## Crystals of space group Pm-3m that contain oxygen: static permittivity and formation energy

For 9 crystals of space group Pm-3m that contain oxygen, the static permittivity and formation energy given below were calculated with PBEsol, using VASP.

| crystal | static relative permittivity | formation energy (eV/atom) |
|---|---|---|
| SrCa3O4 | 21 | −2.968 |
| Sr3CaO4 | 59 | −2.856 |
| Ca4SO3 | 104 | −2.606 |
| Mg3ZnO4 | 13 | −2.469 |
| Mg3CdO4 | 18 | −2.263 |
| Li3ClO | 15 | −1.874 |
| MgZn3O4 | 20 | −1.747 |
| Li8SO3 | 9 | −1.649 |
| Li8S3O | 10 | −1.414 |

In general, the static permittivity is lower where the formation energy is higher. Contrary to this tendency, the static permittivity of MgZn3O4 (20) is higher than that of Mg3ZnO4 (13), even though the formation energy of MgZn3O4 (−1.747 eV/atom) is higher than that of Mg3ZnO4 (−2.469 eV/atom).

The highest and lowest values of the static permittivity are those of Ca4SO3 (104) and Li8SO3 (9). The mean static permittivity is 61 for the 3 crystals that contain calcium and 14 for the rest.